Calculated transverse speed of sound and mean nearest-neighbour distance for crystals that contain oxygen

The table below covers 10 crystals that contain oxygen. The transverse speed of sound and mean nearest-neighbour distance in it were calculated with MACE-MPA-0, using MACE 0.3.16. Unlike the other values, the mean atomic mass doesn't come from a calculation. The formula fixes it. It is worth keeping in mind that some of these crystals exist only on paper. The calculations say nothing about whether each one can actually be made.

| crystal | mean atomic mass (u) | transverse speed of sound (km/s) | mean nearest-neighbour distance (Å) |
|---|---|---|---|
| Al2CO (P-4m2) | 20.5 | 5.54 | 1.9327 |
| Y4HfTi2SnO14 (C2/m) | 44.2 | 4.12 | 2.0653 |
| LaYSc2O6 (P-6m2) | 41.4 | 3.61 | 2.1280 |
| LaY2ScSi4O14 (C2) | 31.7 | 3.51 | 1.7523 |
| MnAlIn2O6 (P-6m2) | 40.8 | 3.42 | 1.9819 |
| Mg2GeSnO6 (Cm) | 33.6 | 3.33 | 1.8863 |
| La4ZrSi2O12 (R-3) | 47.1 | 3.14 | 1.9724 |
| IrRuO4 (I4_1md) | 59.5 | 3.02 | 1.9794 |
| NbPbAsO6 (P312) | 52.3 | 2.51 | 1.9722 |
| NaAuO (Cmme) | 78.7 | 0.89 | 2.0977 |

The transverse speed of sound spans from 0.89 km/s for NaAuO up to 5.54 km/s for Al2CO. There's a tendency here in the other direction. Where the mean atomic mass is higher, the transverse speed of sound is usually lower. Against the trend, Y4HfTi2SnO14 has a higher mean atomic mass than Mg2GeSnO6, 44.2 u against 33.6 u, and a transverse speed of sound that is higher, 4.12 km/s against 3.33 km/s.